**Calculated lattice parameter a and density for crystals of the Cu3Au type**

Table lists 13 crystals of the Cu3Au type with lattice parameter a and density, calculated with LDA in VASP 6.6.1. The mean atomic mass needs no calculation and is given from the formula.

```
crystal  mean atomic mass (u)  a (Å)  density (g/cm³)
PtTc3                  121.52   3.82               14
Sr3Ag                   92.68   5.25                4
MgAu3                  153.80   4.03               16
Ga3Se                   72.03   4.26                6
AuTc3                  121.99   3.85               14
K3Li                    31.06   5.91                1
ScIr3                  155.40   3.88               18
CaMg3                   28.25   4.65                2
Pt3Ir                  194.37   3.88               22
Pd3Tc                  104.06   3.83               12
NaCa3                   35.81   5.28                2
AlCu3                   54.41   3.59                8
YbAl3                   63.50   4.14                6
```

- In most rows a larger lattice parameter a goes with a lower density.
- Exception: ScIr3 has the larger lattice parameter a (3.88 Å vs 3.59 Å for AlCu3), but its density is higher (18 g/cm³ vs 8 g/cm³).
- Averaged over the 3 crystals that contain technetium, the lattice parameter a is 3.83 Å. Over the rest it is 4.49 Å.